Listed below are the mean nearest-neighbour distance, maximum zone-centre phonon frequency without LO shift, longitudinal speed of sound and density of 11 crystals that contain tin. All values were calculated at the MACE-MPA-0 level, with MACE used throughout.

```
crystal    structure  mean nearest-neighbour distance (Å)  max. phonon at Γ, no LO shift (cm⁻¹)  longitudinal speed of sound (km/s)  density (g/cm³)
SnPb2Te4        Ama2                               2.9273                                   164                               1.787            6.573
CoPtSn4       P4/mmm                               2.7289                                   185                               3.697            9.341
Si8Ge3Sn        P3m1                               2.4115                                   414                               6.109            3.483
Nb6AlSnC2      Fm-3m                               2.3138                                   503                               5.783            7.736
SnO2        I4_1/amd                               2.0783                                   618                               5.462            5.909
Na2SnO3         Cmcm                               2.0895                                   642                               4.711            3.825
Sn3N4          I-43d                               2.0737                                   655                               5.101            6.311
KLaSn2O6      P4/mmm                               2.2079                                   704                               6.464            6.147
Hf2SnPbO6     P4/mmm                               2.2442                                   747                               5.504            9.045
Sc2GeSnO7         Cm                               1.8925                                   879                               6.369            4.300
GaSnBO4         Pnma                               1.6606                                  1229                               4.978            4.929
```

Where the maximum zone-centre phonon frequency without LO shift is higher, the mean nearest-neighbour distance is mostly smaller. A departure from this tendency is seen for Hf2SnPbO6 and SnO2. Although the maximum zone-centre phonon frequency without LO shift of Hf2SnPbO6 (747 cm⁻¹) is higher than that of SnO2 (618 cm⁻¹), its mean nearest-neighbour distance is larger, at 2.2442 Å against 2.0783 Å. The extremes of the maximum zone-centre phonon frequency without LO shift are given by GaSnBO4 with 1229 cm⁻¹ at the upper end and by SnPb2Te4 with 164 cm⁻¹ at the lower end.